The table lists the gap between filled and empty levels and defect formation energy of 7 hydrogen interstitials in crystals that contain bromine, calculated with PBE in GPAW 26.7.0.

| crystal | crystal structure | defect | gap between filled and empty levels (eV) | defect formation energy (eV) |
|---|---|---|---|---|
| Ag4Br3Cl | Pm-3m | H interstitial, cell of 33 atoms | 0.0 | 1.4 |
| Cs2InAgBr6 | Fm-3m | H interstitial, cell of 31 atoms | 0.0 | 0.9 |
| Cs2LiInBr6 | Fm-3m | H interstitial, cell of 31 atoms | 0.0 | 1.3 |
| TlBr | rock salt | H interstitial, cell of 33 atoms | 1.2 | 2.2 |
| LiBr | I4/mmm | H interstitial, +2% biaxial strain in the (001) plane, cell of 33 atoms | 1.6 | 2.5 |
| Li2BrCl | P4/mmm | H interstitial, cell of 33 atoms | 2.0 | 2.6 |
| CsBr | I4/mmm | H interstitial, −1.5% biaxial strain in the (001) plane, cell of 33 atoms | 2.4 | 2.3 |

A larger gap between filled and empty levels tended to go with a higher defect formation energy. One exception was the H interstitial in CsBr: its gap between filled and empty levels was larger than that of the H interstitial in LiBr (2.4 eV against 1.6 eV), yet its defect formation energy was lower (2.3 eV against 2.5 eV). The defects were neutral, and their energies were for atoms exchanged with the pure elements.